### Crystals that contain oxygen and their net spin moment per atom and degree of spin polarisation near the Fermi level

Below, the table shows the net spin moment per atom and degree of spin polarisation near the Fermi level of 9 crystals that contain oxygen, as we calculate them with PW91 in FLEUR. For the geometry, we rely on a prior relaxation with PBE. Unlike the other columns, the mean atomic mass is not a calculated result but follows from the formula.

| crystal | structure | mean atomic mass (u) | net moment per atom (μB) | degree of spin polarisation (%) |
|---|---|---|---|---|
| YTiAl2O6 | P-3m1 | 29 | 0.1 | 100.0 |
| TiFeO3 | R-3 | 30 | 0.8 | 100.0 |
| SrVO3 | cubic perovskite | 37 | 0.1 | 12.6 |
| CaRuO3 | cubic perovskite | 38 | 0.4 | 6.7 |
| MnZnO2 | I4_1/amd | 38 | 1.2 | 70.2 |
| SrRuO3 | cubic perovskite | 47 | 0.4 | 5.7 |
| BaRuO3 | cubic perovskite | 57 | 0.4 | 4.4 |
| BiFeO3 | cubic perovskite | 63 | 0.6 | 58.7 |
| Ba2LaIrO6 | R-3 | 70 | 0.2 | 90.0 |

The mean atomic mass does not follow the net spin moment per atom in any clear way here.